Calculated density of states near the Fermi level, defect formation energy, maximum shift of a host atom and outward shift of the neighbours for a set of point defects in crystals that contain hafnium

For 11 point defects in crystals that contain hafnium, the density of states near the Fermi level, defect formation energy, maximum shift of a host atom and outward shift of the neighbours were computed with PBEsol in VASP. The table shows them.

```json
[
  {"crystal": "HfTi2WO8", "crystal structure": "Cmm2", "defect": "O vacancy (site 3 of 4), cell of 23 atoms", "DOS within 0.4 eV of the Fermi level (states/eV per atom)": 0.336, "defect formation energy (eV)": 5.7, "max. shift of a host atom (Å)": 0.31, "mean outward shift of neighbours (Å)": -0.22},
  {"crystal": "HfCo2", "crystal structure": "cubic Laves", "defect": "Hf-on-Co antisite, cell of 24 atoms", "DOS within 0.4 eV of the Fermi level (states/eV per atom)": 1.209, "defect formation energy (eV)": 0.7, "max. shift of a host atom (Å)": 0.11, "mean outward shift of neighbours (Å)": 0.06},
  {"crystal": "HfTa4C5", "crystal structure": "C2/m", "defect": "C vacancy (next to 6 Ta), cell of 29 atoms", "DOS within 0.4 eV of the Fermi level (states/eV per atom)": 0.295, "defect formation energy (eV)": 0.6, "max. shift of a host atom (Å)": 0.09, "mean outward shift of neighbours (Å)": 0.09},
  {"crystal": "HfTa2C3", "crystal structure": "P-3m1", "defect": "Ta vacancy, cell of 23 atoms", "DOS within 0.4 eV of the Fermi level (states/eV per atom)": 0.253, "defect formation energy (eV)": 5.9, "max. shift of a host atom (Å)": 0.07, "mean outward shift of neighbours (Å)": 0.05},
  {"crystal": "HfAlNi", "crystal structure": "P-62m", "defect": "Ni vacancy (9-fold site), cell of 26 atoms", "DOS within 0.4 eV of the Fermi level (states/eV per atom)": 0.554, "defect formation energy (eV)": 2.6, "max. shift of a host atom (Å)": 0.06, "mean outward shift of neighbours (Å)": -0.01},
  {"crystal": "HfCoNiSi2", "crystal structure": "I-4m2", "defect": "Ni-on-Si antisite, cell of 25 atoms", "DOS within 0.4 eV of the Fermi level (states/eV per atom)": 0.679, "defect formation energy (eV)": 1.4, "max. shift of a host atom (Å)": 0.04, "mean outward shift of neighbours (Å)": -0.01},
  {"crystal": "HfTi3N4", "crystal structure": "Cmmm", "defect": "Hf-on-Ti antisite (site 1 of 2), cell of 32 atoms", "DOS within 0.4 eV of the Fermi level (states/eV per atom)": 0.386, "defect formation energy (eV)": 0.0, "max. shift of a host atom (Å)": 0.04, "mean outward shift of neighbours (Å)": 0.03},
  {"crystal": "ZrHfN2", "crystal structure": "P4/nmm", "defect": "Zr-on-Hf antisite, cell of 32 atoms", "DOS within 0.4 eV of the Fermi level (states/eV per atom)": 0.304, "defect formation energy (eV)": 0.0, "max. shift of a host atom (Å)": 0.04, "mean outward shift of neighbours (Å)": 0.03},
  {"crystal": "HfTi3CN", "crystal structure": "Amm2", "defect": "C-on-N antisite, cell of 24 atoms", "DOS within 0.4 eV of the Fermi level (states/eV per atom)": 0.584, "defect formation energy (eV)": 2.3, "max. shift of a host atom (Å)": 0.03, "mean outward shift of neighbours (Å)": 0.02},
  {"crystal": "ZrHfCN", "crystal structure": "P3m1", "defect": "C-on-N antisite, cell of 36 atoms", "DOS within 0.4 eV of the Fermi level (states/eV per atom)": 0.324, "defect formation energy (eV)": 2.3, "max. shift of a host atom (Å)": 0.03, "mean outward shift of neighbours (Å)": 0.00},
  {"crystal": "Hf2CN", "crystal structure": "R-3m", "defect": "C-on-N antisite, cell of 28 atoms", "DOS within 0.4 eV of the Fermi level (states/eV per atom)": 0.216, "defect formation energy (eV)": 1.9, "max. shift of a host atom (Å)": 0.01, "mean outward shift of neighbours (Å)": -0.01}
]
```

The density of states near the Fermi level is highest for the Hf-on-Co antisite in HfCo2 (1.209 states/eV per atom) and lowest for the C-on-N antisite in Hf2CN (0.216 states/eV per atom). The density of states near the Fermi level does not follow the maximum shift of a host atom in any clear way in this set.

Defect energies are for neutral defects, with atoms exchanged with the pure elements.